The following table collects calculated elastic constant C44, formation energy and Debye temperature for 15 crystals of three elements. We obtain them with MACE-MPA-0 in MACE 0.3.16.

<table>
<tr><th>crystal</th><th>structure</th><th>C44 (GPa)</th><th>formation energy (eV/atom)</th><th>elastic Debye temperature (K)</th></tr>
<tr><td>SrCd2Sb2</td><td>P-3m1</td><td>11.07</td><td>-0.52</td><td>167</td></tr>
<tr><td>Cu3Sb2P4</td><td>P-43m</td><td>18.31</td><td>0.29</td><td>223</td></tr>
<tr><td>MgAlAu</td><td>half-Heusler</td><td>23.92</td><td>-0.41</td><td>229</td></tr>
<tr><td>Mg3Pd3P4</td><td>P-43m</td><td>25.68</td><td>-0.39</td><td>289</td></tr>
<tr><td>MgHfN2</td><td>P3m1</td><td>29.66</td><td>-1.43</td><td>426</td></tr>
<tr><td>PbTiO3</td><td>P4mm</td><td>32.95</td><td>-2.48</td><td>332</td></tr>
<tr><td>LiTbSn</td><td>half-Heusler</td><td>33.31</td><td>-0.45</td><td>251</td></tr>
<tr><td>GeSn2S3</td><td>P-3m1</td><td>38.28</td><td>-0.32</td><td>261</td></tr>
<tr><td>LiMg2Hg</td><td>Heusler</td><td>38.99</td><td>-0.25</td><td>227</td></tr>
<tr><td>Fe3Ni3Sn2</td><td>P-6m2</td><td>50.49</td><td>-0.02</td><td>338</td></tr>
<tr><td>Ni8CN</td><td>Fm-3m</td><td>66.42</td><td>0.10</td><td>491</td></tr>
<tr><td>FeNi2Pd</td><td>P4/mmm</td><td>123.48</td><td>-0.05</td><td>446</td></tr>
<tr><td>Zr4AlC3</td><td>P6_3/mmc</td><td>125.43</td><td>-0.80</td><td>617</td></tr>
<tr><td>Al2FeCo</td><td>Heusler</td><td>148.62</td><td>-0.47</td><td>652</td></tr>
<tr><td>Si4SnC5</td><td>I-4m2</td><td>157.46</td><td>-0.04</td><td>791</td></tr>
</table>

As a rule, the elastic constant C44 is higher where the Debye temperature is higher. Mg3Pd3P4 runs against this tendency: its Debye temperature is higher than that of LiMg2Hg (289 K against 227 K), yet its elastic constant C44 is lower (25.68 GPa against 38.99 GPa). The Debye temperature ranges from 167 K for SrCd2Sb2 to 791 K for Si4SnC5.